The following table gives calculated values of band gap on the k-point mesh, formation energy and maximum atomic spin moment for 15 crystals that contain phosphorus. The calculations were carried out in VASP at the PBE+U level. A gap below 0.1 eV counts as zero. The mean atomic mass listed for each crystal follows from its formula alone and does not come from the calculations.

| crystal | structure | gap on the k-point mesh (eV) | formation energy (eV/atom) | max. spin moment of an atom (μB) | mean atomic mass (u) |
|---|---|---|---|---|---|
| Eu2Ni12As4P3 | P-6 | 0.0 | -0.54 | 6.7 | 67 |
| VCuP2O8 | P2_1/m | 0.6 | -2.33 | 1.1 | 25 |
| Co3PO7 | R3m | 1.1 | -1.72 | 3.0 | 29 |
| EuGe2SnP3 | Pmc2_1 | 0.0 | -0.31 | 6.7 | 73 |
| TiMn3P4O16 | Pm | 0.2 | -2.64 | 4.6 | 25 |
| Eu2Pd7P4 | Pmn2_1 | 0.0 | -0.78 | 6.7 | 90 |
| GdRe4P12 | Im-3 | 0.0 | -0.32 | 6.9 | 75 |
| CoAuPO4 | Cmcm | 0.3 | -1.58 | 2.8 | 50 |
| Eu2SnP2 | Ibam | 0.0 | -0.64 | 6.7 | 97 |
| NiPt2P2O10 | P2_1/c | 0.5 | -1.73 | 1.8 | 45 |
| Na3FeP2O8 | C2/c | 2.4 | -2.50 | 4.4 | 22 |
| CoAg2P2O7 | C2/c | 1.8 | -1.92 | 2.7 | 37 |
| Gd3Ni7P4 | C2/m | 0.0 | -0.85 | 6.9 | 72 |
| EuIr4P4 | P4_2/nmc | 0.0 | -0.48 | 6.7 | 116 |
| FeCoP2O8 | P2_1/m | 1.3 | -2.21 | 4.3 | 25 |

Crystals with a larger band gap on the k-point mesh tend to have a smaller maximum atomic spin moment, although the trend is not strict. An exception to the trend appears when Na3FeP2O8 is compared with NiPt2P2O10. The band gap on the k-point mesh of Na3FeP2O8, 2.4 eV, is larger than that of NiPt2P2O10, 0.5 eV, and still its maximum atomic spin moment is larger, 4.4 μB against 1.8 μB. Splitting the table into the 8 crystals that contain oxygen and the rest, we obtain mean maximum atomic spin moment values of 3.1 μB and 6.8 μB, respectively.